### Minimum direct gap and ionisation energy in films with (001) faces

I ran LDA calculations in GPAW 26.7.0 on 11 films with (001) faces to get their minimum direct gap and ionisation energy. The table gives the results. The crystal structures were relaxed beforehand with PBE, not with the method used here.

```
crystal       crystal structure                    film  minimum direct gap (eV)  ionisation energy (eV)
SiO2(001)              P4_12_12                   8.8 Å                     3.53                   8.369
MgTa2O6(001)           P4_2/mnm                  18.5 Å                     2.69                   7.825
YNbO4(001)                 P2/c                  10.6 Å                     3.28                   7.506
MgGeO3(001)                C2/c                  10.3 Å                     2.11                   6.971
MgTi2O5(001)               Cmcm                  10.1 Å                     2.41                   6.490
SnO2(001)                rutile                   4.9 Å                     0.44                   6.319
SnF2(001)              P4_12_12                   6.3 Å                     2.97                   5.565
GaSb(001)                  Pa-3                   3.8 Å                     1.41                   5.179
PbS(001)              rock salt                   9.0 Å                     0.86                   4.804
CdSb(001)                  Pbca                   8.7 Å                     0.69                   4.671
ScInN2(001)                   –  9 Å, In at the surface                     0.53                   4.351
```

The minimum direct gap ranges from 0.44 eV for SnO2(001) to 3.53 eV for SiO2(001). Crystals with a larger minimum direct gap mostly have a higher ionisation energy as well, though not without exceptions. SnF2(001) does not fit this: its minimum direct gap is larger than that of MgGeO3(001) (2.97 eV against 2.11 eV), yet its ionisation energy is lower (5.565 eV against 6.971 eV). Another case that does not fit is PbS(001) compared with SnO2(001). The minimum direct gap of PbS(001) is larger (0.86 eV for PbS(001), 0.44 eV for SnO2(001)), while its ionisation energy is lower (4.804 eV for PbS(001), 6.319 eV for SnO2(001)). Mean minimum direct gap: 2.41 eV over the 6 crystals that contain oxygen, 1.29 eV over the rest.